**Minimum direct gap, ionisation energy and electron affinity of sheets that contain hafnium**

Below are the minimum direct gap, ionisation energy and electron affinity of 14 sheets that contain hafnium. The calculations used r2SCAN+rVV10 as implemented in VASP 6.6.1. All structures had been relaxed beforehand with PBE+D3(BJ).

```
crystal,form,minimum direct gap (eV),ionisation energy (eV),electron affinity (eV)
ZrHf2S6,single layer,2.056,6.693,5.2
Hf2SeS3,2 layers,1.128,6.241,5.2
HfTiSe2S2,single layer,0.216,5.698,5.5
ZrHfSe4,2 layers,0.617,5.815,5.2
HfBrN,3 layers,2.752,6.415,4.2
Hf2SnS6,2 layers,1.865,6.863,5.5
ZrHfS4,2 layers,1.352,6.675,5.3
HfNCl,single layer,2.593,6.416,3.8
HfSeS,3 layers,1.823,6.027,5.1
Hf3TeS5,single layer,0.356,5.139,5.0
Zr2HfSe6,2 layers,1.410,5.825,5.2
ZrHfN2Cl2,2 layers,2.599,6.839,4.6
HfSe2,2 layers,1.737,5.802,5.1
HfS2,2 layers,2.368,6.656,5.2
```

- Crystals with a larger minimum direct gap mostly have a higher ionisation energy as well.
- HfBrN and Hf2SnS6 run counter to this tendency. The minimum direct gap of HfBrN (2.752 eV) exceeds that of Hf2SnS6 (1.865 eV), whereas the ionisation energy of HfBrN (6.415 eV) is lower than that of Hf2SnS6 (6.863 eV).
- HfSeS is another exception: it has the larger minimum direct gap (1.823 eV against 1.352 eV for ZrHfS4), yet its ionisation energy is lower (6.027 eV against 6.675 eV).
- For the 3 entries that contain nitrogen, the mean minimum direct gap comes to 2.648 eV. The other entries average 1.357 eV.